# Minimum direct gap, effective hole mass and effective electron mass of crystals that contain sulfur

The table below lists the minimum direct gap, effective hole mass and effective electron mass of 6 crystals that contain sulfur, all calculated with HSE06+D3(BJ) in VASP 6.6.1. Before these calculations, the structures had been relaxed with a different method, r2SCAN+D3(BJ).

| crystal | structure | minimum direct gap (eV) | hole mass (mₑ) | electron mass (mₑ) |
|---|---|---|---|---|
| Cu2Bi2SeSO2 | P4mm | 1.5 | 0.60 | 0.3 |
| Sn4TeS7 | P3m1 | 1.6 | 0.51 | 0.4 |
| W2TeS3 | C2/m | 1.8 | 0.73 | 0.5 |
| Si3GeS8 | I-42m | 2.6 | 0.90 | 0.5 |
| H16C11S2 | P-1 | 2.8 | 2.05 | 2.3 |
| HgH3CSO3 | C2/c | 4.3 | 1.06 | 0.6 |

- If we compare the effective electron mass with the effective hole mass, we find that the two rise together for the most part.
- Sn4TeS7 does not fit this tendency: its effective electron mass is larger than that of Cu2Bi2SeSO2 (0.4 mₑ against 0.3 mₑ), yet its effective hole mass is smaller (0.51 mₑ against 0.60 mₑ).
- The effective hole mass spans from 0.51 mₑ for Sn4TeS7 up to 2.05 mₑ for H16C11S2.